# Debye temperature, mean nearest-neighbour distance and bulk modulus of crystals that contain gallium, a worked exercise

Consider the following 12 crystals that contain gallium. Their Debye temperature, mean nearest-neighbour distance and bulk modulus were calculated using SevenNet at the SevenNet-0 level, and the results are given in the table.

| crystal | structure | elastic Debye temperature (K) | mean nearest-neighbour distance (Å) | bulk modulus (GPa) |
|---|---|---|---|---|
| AlGa2F9 | P-3m1 | 570 | 1.86 | 112.77 |
| AlGaCu2O4 | Imm2 | 487 | 1.90 | 161.62 |
| Li3Al2GaO6 | C2/m | 703 | 1.98 | 126.40 |
| Ga3AlN4 | Pm-3m | 645 | 2.11 | 287.19 |
| Ga5SbP2N2 | R3m | 224 | 2.17 | 60.48 |
| Cs2Ga2SO3 | R-3m | 261 | 2.32 | 57.31 |
| GaCdCuS3 | Cm | 269 | 2.34 | 61.92 |
| Ti2GaFeCo2 | Cmcm | 354 | 2.47 | 159.00 |
| AlGaInAs3 | Cm | 251 | 2.51 | 53.32 |
| GaInAg2Se4 | P222_1 | 162 | 2.56 | 44.30 |
| Ga3InSb2As2 | Cmm2 | 197 | 2.59 | 43.59 |
| GaPt2Sb | Pmn2_1 | 155 | 2.62 | 124.14 |

Looking down the bulk modulus column, the values run from 43.59 GPa for Ga3InSb2As2 up to 287.19 GPa for Ga3AlN4. The Debye temperature and the bulk modulus broadly rise together: the crystals with a higher Debye temperature are, for the most part, those with a higher bulk modulus. Compare Cs2Ga2SO3 with GaPt2Sb. The Debye temperature of Cs2Ga2SO3 is higher (261 K against 155 K), while its bulk modulus is lower (57.31 GPa against 124.14 GPa). Of the crystals listed, 3 contain indium. Their mean bulk modulus is 47.07 GPa, against 127.87 GPa for the others.